The table lists the Young's modulus and phonon-limited resistivity at 300 K of 12 crystals of space group P-6m2, calculated with r2SCAN in the unnamed code.

| crystal | Young's modulus (GPa) | resistivity from phonons at 300 K (μΩ cm) |
|---|---|---|
| TiMoN2 | 550.6 | 95 |
| VWC2 | 502.5 | 68 |
| TaMoC2 | 479.0 | 38 |
| ZrVC2 | 199.0 | 35 |
| TiTaN2 | 451.3 | 33 |
| NbAlWC | 323.6 | 22 |
| Mo2SbAs | 245.9 | 21 |
| TaNb2CN2 | 499.7 | 20 |
| Nb2VCN2 | 475.9 | 19 |
| NbW2CN2 | 616.0 | 17 |
| CuIr3 | 341.5 | 16 |
| W2MoC3 | 672.8 | 11 |

- The highest Young's modulus in the table belongs to W2MoC3 (672.8 GPa). The lowest belongs to ZrVC2 (199.0 GPa).
- For these crystals, Young's modulus and phonon-limited resistivity at 300 K vary largely independently of one another.
- A close agreement in Young's modulus between VWC2 (502.5 GPa) and TaNb2CN2 (499.7 GPa) is not reflected in their phonon-limited resistivity at 300 K, which is 68 μΩ cm for VWC2 and 20 μΩ cm for TaNb2CN2.
- For the 5 crystals that contain nitrogen, the Young's modulus averages 518.7 GPa. The remaining crystals average 394.9 GPa.

It should be borne in mind that such calculations do not show whether every crystal listed can be synthesised. Some are known only as computed structures.